# Crystals of space group P2/m that contain tellurium: calculated lattice parameter b and density

Using MACE-MPA-0+D3(BJ) in MACE 0.3.16, we calculated the lattice parameter b and density of 16 crystals of space group P2/m that contain tellurium, which the table below summarizes.

```
crystal         b (Å)  density (g/cm³)
WMoTeSe3        3.332            8.216
BiSbTe2Se       4.231            7.098
ScSbTe3         4.117            5.983
Bi4Te4SeS       4.254            7.683
Sb4Te3S3        4.108            5.788
Bi4TeSe2S3      4.125            7.220
Bi4Te3S3        4.186            7.277
HfTeSe          3.798            7.903
Sb4Te5Se        4.235            6.527
Sb4Te4SeS       4.172            6.242
Sc4Te3Se3       3.909            5.136
BiSbTe3         4.314            7.223
As4Te4SeS       3.934            5.777
LiInBi4Sb4Te14  4.298            7.042
Bi2Te2Se        4.302            7.732
LiInBi8Te14     4.349            7.607
```

Of the crystals in the table, WMoTeSe3 has the highest density (8.216 g/cm³) and Sc4Te3Se3 the lowest density (5.136 g/cm³). Ordering the crystals by density does not produce a recognizable trend in the lattice parameter b. Along the series As4Te4SeS 5.777 g/cm³, Sb4Te4SeS 6.242 g/cm³, Bi4Te4SeS 7.683 g/cm³, each step down the group raises the density.